## Elastic constant C13 and elastic constant C12 across a set of crystals of space group R-3m that contain nitrogen

We calculated the elastic constant C13 and elastic constant C12 of 18 crystals of space group R-3m that contain nitrogen with MACE-MPA-0, running the calculations in MACE. The table gathers the results.

| crystal | C13 (GPa) | C12 (GPa) |
|---|---|---|
| TaCrN2 | 248 | 238 |
| ZrHf4N5 | 200 | 181 |
| RuMoN2 | 194 | 239 |
| Zr3CrN4 | 153 | 156 |
| Hf2Ti2C3N | 146 | 141 |
| Ti3AlN4 | 143 | 132 |
| Sc2Al2InN5 | 100 | 159 |
| YSc2Ga2N5 | 91 | 130 |
| YSc2Al2N5 | 89 | 134 |
| Y3AlN4 | 85 | 133 |
| Y2ScInN4 | 80 | 98 |
| Sc6InN7 | 80 | 98 |
| YGaN2 | 78 | 135 |
| In2CN | 75 | 76 |
| SiGe5N8 | 72 | 95 |
| YInN2 | 71 | 99 |
| ZnSiN2 | 47 | 117 |
| CdGeN2 | 39 | 44 |

The highest elastic constant C13 belongs to TaCrN2 (248 GPa), the lowest to CdGeN2 (39 GPa). As a rough rule, crystals with a higher elastic constant C13 also tend to have a higher elastic constant C12. The trend breaks for YSc2Ga2N5 and YGaN2: YSc2Ga2N5 has a higher elastic constant C13 (91 GPa, against 78 GPa for YGaN2), but the elastic constant C12 of YSc2Ga2N5 is lower, at 130 GPa against 135 GPa. A second case worth looking at involves In2CN and ZnSiN2. Here In2CN has the higher elastic constant C13, with 75 GPa against 47 GPa for ZnSiN2. Its elastic constant C12, however, is lower, at 76 GPa compared with 117 GPa for ZnSiN2.